Surface energy, electron affinity and minimum direct gap for films with (11-20) faces that contain carbon

The table lists the surface energy, electron affinity and minimum direct gap of 12 films with (11-20) faces that contain carbon, calculated with PBE in VASP 6.6.1.

| crystal | crystal structure | film | surface energy (J/m²) | electron affinity (eV) | minimum direct gap (eV) |
|---|---|---|---|---|---|
| MgSnTeC(11-20) | R3m | 3.9 Å | 0.3 | 3.725 | 1.30 |
| LiBC(11-20) | P6_3/mmc | 8.2 Å | 2.7 | 3.365 | 1.24 |
| Cs2PtC2(11-20) | P-3m1 | 11.5 Å | 0.2 | 1.180 | 1.07 |
| Si2GeC(11-20) | R3m | 3.6 Å | 0.7 | 4.131 | 1.05 |
| Sc2SeC(11-20) | R-3m | 7.0 Å | 1.4 | 3.252 | 0.97 |
| TiSiC2(11-20) | P6_3mc | 6.4 Å | 1.8 | 3.446 | 0.96 |
| SiSnC2(11-20) | P6_3mc | 6.7 Å | 1.7 | 4.415 | 0.77 |
| Si3GeSnC3(11-20) | P3m1 | 3.4 Å | 0.6 | 4.074 | 0.74 |
| Ge3C(11-20) | P3m1 | 7.3 Å | 0.3 | 4.274 | 0.49 |
| GeSn4C3(11-20) | P3m1 | 7.5 Å | 0.8 | 4.235 | 0.44 |
| In2CS(11-20) | R3m | 5.8 Å | 0.8 | 4.360 | 0.41 |
| SnGeSiC(11-20) | P3m1 | 7.5 Å | 0.8 | 4.383 | 0.16 |

Crystals with a larger minimum direct gap mostly have a smaller electron affinity. The tendency does not hold for MgSnTeC(11-20) and Sc2SeC(11-20). With a minimum direct gap of 1.30 eV against 0.97 eV, MgSnTeC(11-20) still has an electron affinity of 3.725 eV, which is larger than the 3.252 eV of Sc2SeC(11-20). SiSnC2(11-20) and GeSn4C3(11-20) form a further exception. SiSnC2(11-20)'s minimum direct gap is larger, at 0.77 eV against 0.44 eV, and still its electron affinity is larger: 4.415 eV against 4.235 eV for GeSn4C3(11-20). Of all entries, SiSnC2(11-20) reaches the largest electron affinity with 4.415 eV, while Cs2PtC2(11-20) stays at 1.180 eV, the smallest value listed.